Computed values of formation energy, effective hole mass and density: crystals that contain aluminium

For each of 17 crystals that contain aluminium, the table gives formation energy, effective hole mass and density. The values come from calculations with PBEsol, carried out in GPAW.

```
crystal              formation energy (eV/atom)  hole mass (mₑ)  density (g/cm³)
Al2Ga2SbAs3 (Pmm2)                      −0.2903            0.32             4.60
Al6SbAs5 (P3m1)                         −0.3597            0.28             3.81
AlGa8InAs10 (P-4)                       −0.3063            0.07             5.12
Sc5Al3N8 (P3m1)                         −1.6330            0.43             3.62
AlBSbP (P3m1)                           −0.0628            0.28             4.11
AlGa4Sb5 (I-4)                          −0.1323            0.06             5.30
AlIn3Hg2Te8 (C2)                        −0.2821            0.15             6.30
AlP (wurtzite)                          −0.5755            0.44             2.34
AlGaInAs3 (Cm)                          −0.3065            0.10             4.92
Al3BAs2P2 (Pmm2)                        −0.2604            0.29             3.27
AlGaAg2Te4 (I-4)                        −0.2645            0.16             5.74
AlGa2SbAs2 (Pmn2_1)                     −0.2604            0.10             4.89
Al5AsP4 (Imm2)                          −0.5456            0.44             2.64
ScAlN2 (C2/m)                           −1.6009            0.41             4.22
Al3SbAs2 (I-4m2)                        −0.3024            0.21             3.92
Al2Ga2Se5S (Cm)                         −0.6563            0.95             4.79
ScZnAlC2 (P-4m2)                         0.3445            2.16             4.07
```

Where the effective hole mass is larger, the density is mostly lower. Against the trend, Al2Ga2Se5S, although its effective hole mass (0.95 mₑ) is larger than that of Al6SbAs5 (0.28 mₑ), has a density of 4.79 g/cm³, which is higher than the 3.81 g/cm³ of Al6SbAs5. Of all entries, ScZnAlC2 has the largest effective hole mass, 2.16 mₑ, and AlGa4Sb5 the smallest effective hole mass, 0.06 mₑ. Averaged over the 3 crystals that contain scandium, the effective hole mass is 1.00 mₑ. Over the others it is 0.28 mₑ.